Calculated band gap, electron affinity and ionisation energy of sheets that contain magnesium

The following entries cover 12 sheets that contain magnesium. Their band gap, electron affinity and ionisation energy are calculated values, obtained with PBEsol in GPAW.

| crystal | band gap (eV) | electron affinity (eV) | ionisation energy (eV) |
|---|---|---|---|
| CaMg2Cl6 | 5.5 | 2.71 | 8.207 |
| Mg3Br4Cl2 | 5.2 | 2.39 | 7.552 |
| Mg2ZnCl6 | 4.9 | 3.01 | 7.868 |
| MgZnBrCl3 | 4.1 | 3.33 | 7.425 |
| Mg2Zn2Br7Cl | 3.7 | 3.50 | 7.170 |
| MgZnBr4 | 3.5 | 3.57 | 7.122 |
| MgCdBr4 | 3.4 | 3.71 | 7.136 |
| MgH2O2 | 3.4 | 1.13 | 4.480 |
| MgCdICl3 | 3.2 | 3.59 | 6.835 |
| MgCdI4 | 2.3 | 3.99 | 6.284 |
| MgHgBr4 | 2.2 | 4.69 | 6.897 |
| MgMnBr4 | 1.6 | 4.27 | 5.852 |

No crystal in the table exceeds the electron affinity of MgHgBr4, which is 4.69 eV, and none falls below that of MgH2O2, which is 1.13 eV. Crystals with a larger band gap tend to have a smaller electron affinity, although the relation is not strict. One exception is MgZnBrCl3: its band gap of 4.1 eV is larger than the 3.4 eV of MgH2O2, but its electron affinity, 3.33 eV, is larger than that of MgH2O2, 1.13 eV.